Table of mean nearest-neighbour distance, formation energy and density of states near the Fermi level for crystals of three elements

This table contains 7 crystals of three elements. For each, the mean nearest-neighbour distance, formation energy and density of states near the Fermi level were calculated with PBE+D3 in CP2K.

```json
[
  {"crystal": "AlAuCl4 (R-3m)", "mean nearest-neighbour distance (Å)": 2.5878, "formation energy (eV/atom)": -0.56, "DOS within 0.2 eV of the Fermi level (states/eV per atom)": 1.095},
  {"crystal": "AsTe3H (R-3)", "mean nearest-neighbour distance (Å)": 2.4594, "formation energy (eV/atom)": 0.23, "DOS within 0.2 eV of the Fermi level (states/eV per atom)": 0.471},
  {"crystal": "AlCuTe2 (Amm2)", "mean nearest-neighbour distance (Å)": 2.7132, "formation energy (eV/atom)": -0.07, "DOS within 0.2 eV of the Fermi level (states/eV per atom)": 0.247},
  {"crystal": "CaCd2S3 (Cmmm)", "mean nearest-neighbour distance (Å)": 2.6074, "formation energy (eV/atom)": -0.88, "DOS within 0.2 eV of the Fermi level (states/eV per atom)": 0.159},
  {"crystal": "Al4PN3 (R3m)", "mean nearest-neighbour distance (Å)": 1.9450, "formation energy (eV/atom)": -1.06, "DOS within 0.2 eV of the Fermi level (states/eV per atom)": 0.116},
  {"crystal": "SrCd2S3 (Cmmm)", "mean nearest-neighbour distance (Å)": 2.6387, "formation energy (eV/atom)": -0.95, "DOS within 0.2 eV of the Fermi level (states/eV per atom)": 0.115},
  {"crystal": "BaCd2S3 (Cmmm)", "mean nearest-neighbour distance (Å)": 2.6591, "formation energy (eV/atom)": -1.00, "DOS within 0.2 eV of the Fermi level (states/eV per atom)": 0.066}
]
```

Ordering the crystals by formation energy shows that the density of states near the Fermi level is generally higher where the formation energy is higher. The tendency does not hold for AsTe3H compared with AlAuCl4. Although the formation energy of AsTe3H is higher, at 0.23 eV/atom against -0.56 eV/atom, its density of states near the Fermi level of 0.471 states/eV per atom is lower than the 1.095 states/eV per atom of AlAuCl4. Replacing one element by the next one down its group gives the series CaCd2S3 0.159 states/eV per atom, SrCd2S3 0.115 states/eV per atom, BaCd2S3 0.066 states/eV per atom. The density of states near the Fermi level decreases at each step.